## Crystals of three elements: calculated formation energy and mean nearest-neighbour distance

Using VASP at the PBEsol level, we calculated the formation energy and mean nearest-neighbour distance of 10 crystals of three elements. The results are tabulated below.

| crystal | formation energy (eV/atom) | mean nearest-neighbour distance (Å) |
|---|---|---|
| Ti2WN3 (P-3m1) | -1.345 | 2.106 |
| Tl3SiF7 (P4/mbm) | -2.452 | 2.111 |
| CoReP (Pnma) | -0.439 | 2.207 |
| TiNb3O8 (P-43m) | -2.671 | 1.965 |
| Ag2Au3Pt5 (P1) | 0.038 | 2.775 |
| ZrCdBi2 (R-3m) | -0.071 | 3.196 |
| Ca3Nb2O8 (C2/m) | -2.970 | 1.941 |
| Rb2PtI6 (Fm-3m) | -0.989 | 2.953 |
| Li2CO3 (C2/c) | -1.976 | 1.492 |
| Hg5Te4Se (R3m) | -0.146 | 2.772 |

There is a broad tendency for a higher formation energy to go with a larger mean nearest-neighbour distance. Li2CO3 and TiNb3O8 go against this tendency. Li2CO3 has the higher formation energy (-1.976 eV/atom against -2.671 eV/atom), yet its mean nearest-neighbour distance is smaller (1.492 Å against 1.965 Å).

A second departure from the trend is found for Hg5Te4Se and Rb2PtI6. Although the formation energy of Hg5Te4Se is higher (-0.146 eV/atom compared with -0.989 eV/atom), its mean nearest-neighbour distance is smaller, at 2.772 Å against 2.953 Å for Rb2PtI6. At 3.196 Å, the mean nearest-neighbour distance of ZrCdBi2 is the largest in the set. At the other end, Li2CO3 has a mean nearest-neighbour distance of 1.492 Å.